# Mean nearest-neighbour distance and density of crystals of space group I4/mmm that contain germanium

The 9 crystals of space group I4/mmm that contain germanium in the table are listed with their mean nearest-neighbour distance and density. These were obtained from calculations with PET-OMAD-S in UPET. Unlike the other columns, the mean atomic mass is fixed by the chemical formula.

| crystal | mean nearest-neighbour distance (Å) | density (g/cm³) | mean atomic mass (u) |
|---|---|---|---|
| PtGe2 | 2.59 | 11.296 | 113 |
| LaRu2Ge2 | 2.60 | 8.809 | 97 |
| Ge | 2.45 | 4.979 | 73 |
| CaNi2Ge2 | 2.49 | 6.259 | 61 |
| Zr4GeO10 | 2.16 | 6.285 | 40 |
| SrCo2Ge2 | 2.49 | 6.908 | 70 |
| LaNi2Ge2 | 2.53 | 7.895 | 80 |
| YCo2Ge2 | 2.45 | 7.682 | 70 |
| LaScGe | 2.98 | 5.729 | 85 |

The largest mean nearest-neighbour distance belongs to LaScGe (2.98 Å), the smallest mean nearest-neighbour distance to Zr4GeO10 (2.16 Å). A larger mean nearest-neighbour distance generally goes with a higher mean atomic mass. CaNi2Ge2 and Ge run against this tendency. CaNi2Ge2 has the larger mean nearest-neighbour distance, 2.49 Å against 2.45 Å, but its mean atomic mass, 61 u, is lower than the 73 u of Ge.